# Table of distance to the site's neighbours and change in volume per atom for a set of point defects in crystals that contain silicon

The following table gives calculated values for 18 point defects in crystals that contain silicon. The distance to the site's neighbours and change in volume per atom were computed with r2SCAN+D3(BJ)-ATM, and all runs were performed with the unnamed code.

| crystal | crystal structure | defect | mean distance to neighbours (Å) | change in volume (%) |
|---|---|---|---|---|
| HfSiO4 | I4_1/amd | 25% V | 2.120 | -2.582 |
| ScZnSi | P-6m2 | 16.7% Ti | 2.848 | -2.526 |
| MgCu2SiS4 | Pmn2_1 | B-doped, cell of 32 atoms | 1.945 | -2.281 |
| InSiTe3 | P-31m | P-doped, cell of 30 atoms | 2.216 | -2.221 |
| NbSiC2 | P3m1 | Mo-doped, cell of 32 atoms | 2.011 | -0.857 |
| Ca3SiO | Imma | P-doped, cell of 40 atoms | 3.325 | -0.659 |
| HfTiSi2Ge2 | F222 | 12.5% Sc | 2.780 | 0.112 |
| Si3Ge2C | Cm | Al-doped, cell of 36 atoms | 2.010 | 0.179 |
| RuSi | P2_12_12_1 | Ga-doped, +1.5% biaxial strain in the (001) plane, cell of 32 atoms | 2.733 | 0.181 |
| WMo2Si6 | C222 | Ga-doped, cell of 36 atoms | 2.630 | 0.519 |
| ThCu2Si2 | I4/mmm | Sr-doped, cell of 25 atoms | 3.170 | 0.592 |
| TaW2Si6 | C2/m | Hf-doped, cell of 45 atoms | 2.683 | 0.653 |
| Si4GeC3 | Amm2 | Sn-doped, cell of 32 atoms | 2.432 | 0.953 |
| Si5Ge2SnC4 | P3m1 | 20% Ga | 2.064 | 1.751 |
| WSiC2 | P3m1 | 16.7% Sc | 2.138 | 1.948 |
| Ti3IrSi4 | Pm | 6.25% Bi | 2.883 | 4.040 |
| ZnSiO3 | R-3 | 25% Sn | 2.017 | 6.873 |
| SiC | R3m | 14.3% Sb | 2.154 | 7.255 |

Within this set of crystals, the distance to the site's neighbours gives no reliable indication of the change in volume per atom. Of the crystals in the table, SiC with 14.3% Sb has the largest change in volume per atom, at 7.255 %, and HfSiO4 with 25% V the smallest, at -2.582 %. Al-doped Si3Ge2C and ZnSiO3 with 25% Sn show that a similar distance to the site's neighbours need not imply a similar change in volume per atom: their distances to the site's neighbours are 2.010 Å and 2.017 Å, their changes in volume per atom 0.179 % and 6.873 %.